## Results for single layers that contain sulfur: minimum direct gap, ionisation energy and electron affinity

For 8 single layers that contain sulfur, the minimum direct gap, ionisation energy and electron affinity were calculated with WC using SIESTA, and the results are collected in the table below.

| crystal | minimum direct gap (eV) | ionisation energy (eV) | electron affinity (eV) |
|---|---|---|---|
| NbReWS6 | 1.422 | 5.754 | 4.38 |
| Ga2SeS | 2.550 | 5.905 | 3.63 |
| Pt2SnS6 | 2.007 | 6.457 | 4.48 |
| TiSn3S8 | 0.939 | 6.469 | 6.11 |
| PtS2 | 1.908 | 6.482 | 4.69 |
| Zr2SnS6 | 1.054 | 6.578 | 6.04 |
| ZrSn3S8 | 1.133 | 6.617 | 6.04 |
| HfSn3S8 | 1.170 | 6.621 | 6.00 |

- Ga2SeS tops the table for minimum direct gap with 2.550 eV, while TiSn3S8 comes last with 0.939 eV.
- The electron affinity and the minimum direct gap broadly move in opposite directions: crystals with a larger electron affinity mostly show a smaller minimum direct gap.
- Pt2SnS6 and NbReWS6 go against this tendency. Pt2SnS6 has the larger electron affinity (4.48 eV against 4.38 eV), yet its minimum direct gap is larger (2.007 eV against 1.422 eV).
- For the 5 entries that contain tin, the mean minimum direct gap comes to 1.261 eV. For all other entries it is 1.960 eV.